Calculations with PBEsol in the unnamed code give the minimum optical phonon frequency and maximum zone-centre phonon frequency without LO shift of 7 crystals of space group R3m, collected in the table below. Unlike the other columns, the mean atomic mass needs no calculation, since the formula alone fixes it.

| crystal | mean atomic mass (u) | min. optical phonon at Γ (cm⁻¹) | max. phonon at Γ, no LO shift (cm⁻¹) |
|---|---|---|---|
| Ga3AlN4 | 37 | 103.19 | 762.89 |
| AlGa4P2N3 | 41 | 61.80 | 706.20 |
| GaBSb2 | 81 | 55.07 | 549.38 |
| Si2Ge3 | 55 | 51.58 | 465.39 |
| ZrHf3Mo8 | 116 | 86.30 | 341.37 |
| GeSn4Te2S3 | 90 | 34.22 | 220.17 |
| BiSb | 165 | 80.31 | 117.05 |

- By and large, the higher the mean atomic mass, the lower the maximum zone-centre phonon frequency without LO shift.
- The tendency has exceptions, among them GaBSb2 and Si2Ge3. Although the mean atomic mass of GaBSb2 is higher, at 81 u against 55 u, its maximum zone-centre phonon frequency without LO shift is higher: 549.38 cm⁻¹ against 465.39 cm⁻¹.
- Ga3AlN4 tops the list for maximum zone-centre phonon frequency without LO shift with 762.89 cm⁻¹, while BiSb comes last with 117.05 cm⁻¹.
- On average, the maximum zone-centre phonon frequency without LO shift comes to 672.82 cm⁻¹ for the 3 crystals that contain gallium, and to 286.00 cm⁻¹ for the rest.